We calculated distance to the site's neighbours, change in volume per atom and substitution energy for 16 aluminium-doped crystals that contain tin. All values come from PET-OMat-S calculations carried out in UPET 0.3.1.

| crystal | crystal structure | defect | mean distance to neighbours (Å) | change in volume (%) | substitution energy (eV) |
|---|---|---|---|---|---|
| Si7Sn | P3m1 | Al-doped, cell of 32 atoms | 2.42 | -1.3 | -0.24 |
| Si4Sn | R3m | Al-doped, cell of 30 atoms | 2.43 | -1.2 | -0.16 |
| NaAgSn | P6_3/mmc | Al-doped, cell of 36 atoms | 3.09 | -1.0 | 0.55 |
| Si2Ge3Sn | C222 | Al-doped, cell of 24 atoms | 2.49 | 0.8 | -0.05 |
| GeSnO4 | Cmmm | Al-doped, cell of 24 atoms | 1.95 | -0.2 | -1.80 |
| SnPb4TeSe4 | Cm | Al-doped, cell of 30 atoms | 2.69 | -2.1 | 0.34 |
| FeSn | P6/mmm | Al-doped, cell of 36 atoms | 2.57 | -1.1 | -0.26 |
| Si2GeSnC2 | P3m1 | Al-doped, cell of 36 atoms | 1.97 | 0.0 | 0.06 |
| Si2Ge2SnC | P3m1 | Al-doped, cell of 24 atoms | 2.17 | -2.3 | -0.70 |
| SiGe2Sn | P3m1 | Al-doped, cell of 32 atoms | 2.48 | -1.5 | -0.11 |
| Ge9Sn | R3m | Al-doped, cell of 40 atoms | 2.47 | -1.3 | -0.16 |
| FeCu2SnS4 | Fmm2 | Al-doped, cell of 32 atoms | 2.30 | -1.9 | -1.78 |
| Ge7Sn | P3m1 | Al-doped, cell of 32 atoms | 2.48 | -1.7 | -0.10 |
| CdSnF6 | R-3 | Al-doped, cell of 32 atoms | 1.84 | -2.0 | -1.21 |
| SiGe3Sn2N8 | Pm | Al-doped, cell of 28 atoms | 1.86 | -2.3 | -2.88 |
| SnC | wurtzite | Al-doped, cell of 36 atoms | 2.07 | -1.2 | -0.98 |

Among these crystals, Al-doped NaAgSn has the highest substitution energy, 0.55 eV, and Al-doped SiGe3Sn2N8 has the lowest, -2.88 eV. On the whole, distance to the site's neighbours and substitution energy rise together in this table: where the distance to the site's neighbours is larger, the substitution energy is mostly higher too. The tendency does not hold for Al-doped FeSn and Al-doped Si2GeSnC2. Although the distance to the site's neighbours of Al-doped FeSn is larger (2.57 Å compared with 1.97 Å), its substitution energy of -0.26 eV is lower than the 0.06 eV of Al-doped Si2GeSnC2. Although the distance to the site's neighbours of Al-doped GeSnO4 (1.95 Å) is close to that of Al-doped Si2GeSnC2 (1.97 Å), the two differ noticeably in substitution energy, with -1.80 eV against 0.06 eV.